For 10 point defects in crystals that contain manganese, the density of states near the Fermi level and maximum atomic spin moment were computed with LDA in SIESTA 5.4.2. The table shows them. These values rest on structures relaxed with PBEsol.

```
crystal    crystal structure                                       defect  DOS within 0.4 eV of the Fermi level (states/eV per atom)  max. spin moment of an atom (μB)
Na4MnSN2              P4/mmm  Na vacancy (10-fold site), cell of 31 atoms                                                        0.5                             0.001
MnB2                  P6/mmm                 Mn vacancy, cell of 23 atoms                                                        0.4                             2.035
MnO2                  rutile                 Mn vacancy, cell of 23 atoms                                                        0.5                             2.080
MnNiP                  P-62m                                     11.1% Cu                                                        0.7                             2.193
MnBe2Co              Heusler                   Ru-doped, cell of 32 atoms                                                        0.5                             2.445
Mn6Ni16P7              Fm-3m                   Cl-doped, cell of 29 atoms                                                        0.5                             3.314
LiMnAs                P4/nmm          Mn-on-Li antisite, cell of 24 atoms                                                        0.4                             3.543
MnPtSn          half-Heusler                   Zn-doped, cell of 24 atoms                                                        0.6                             3.588
MnCuO2                  C2/m                   Cd-doped, cell of 36 atoms                                                        0.4                             3.635
MnCuSb                 I-4m2             O interstitial, cell of 25 atoms                                                        0.5                             3.897
```

Sorting by density of states near the Fermi level does not sort the maximum atomic spin moment in any recognizable way. The maximum atomic spin moment ranges from 0.001 μB for the Na vacancy in Na4MnSN2 to 3.897 μB for the O interstitial in MnCuSb.